### Crystals of space group Cm that contain germanium compared by maximum zone-centre phonon frequency without LO shift, Young's modulus, minimum optical phonon frequency and formation energy

Using MACE with MACE-MPA-0, we computed the maximum zone-centre phonon frequency without LO shift, Young's modulus, minimum optical phonon frequency and formation energy of 7 crystals of space group Cm that contain germanium. The table summarizes the results.

| crystal | max. phonon at Γ, no LO shift (cm⁻¹) | Young's modulus (GPa) | min. optical phonon at Γ (cm⁻¹) | formation energy (eV/atom) |
|---|---|---|---|---|
| Al2SiGeO7 | 1081.3 | 203.74 | 43.8 | -2.7051 |
| Ir4SiGe3 | 405.9 | 189.99 | 45.5 | -0.2940 |
| GeSnPb5C5 | 461.8 | 89.84 | 53.7 | 1.1756 |
| HfFe5Ge2Sn2 | 205.9 | 100.34 | 62.7 | -0.0513 |
| Nb3Si4Ge2C5 | 687.3 | 175.31 | 78.5 | 0.0451 |
| SiGe | 401.1 | 112.55 | 100.3 | 0.0104 |
| NbW2Si5Ge | 376.5 | 387.10 | 114.4 | -0.3296 |

Of all entries, GeSnPb5C5 has the highest formation energy, at 1.1756 eV/atom, and Al2SiGeO7 the lowest, at -2.7051 eV/atom. As the Young's modulus rises, the formation energy mostly drops, though not in every case. Compare Nb3Si4Ge2C5 and HfFe5Ge2Sn2: Nb3Si4Ge2C5 has the higher Young's modulus, 175.31 GPa against 100.34 GPa, yet its formation energy of 0.0451 eV/atom is higher than the -0.0513 eV/atom found for HfFe5Ge2Sn2.